## Calculated density and lattice parameter a of crystals with the rock-salt structure

Each row of the table is one of 7 crystals with the rock-salt structure. The columns give the density and lattice parameter a. All entries were obtained with vdW-DF2 in VASP.

| crystal | density (g/cm³) | a (Å) |
|---|---|---|
| LaBi | 7.2 | 6.85 |
| NaI | 3.5 | 6.57 |
| PbSe | 7.2 | 6.41 |
| YSb | 5.4 | 6.36 |
| BaO | 5.5 | 5.70 |
| CdO | 7.3 | 4.88 |
| NiO | 6.2 | 4.32 |

In this table, the lattice parameter a does not follow the density in any clear way. Compare LaBi with CdO. Their densities nearly match, 7.2 g/cm³ against 7.3 g/cm³. Their lattice parameters a, 6.85 Å and 4.88 Å, are clearly apart.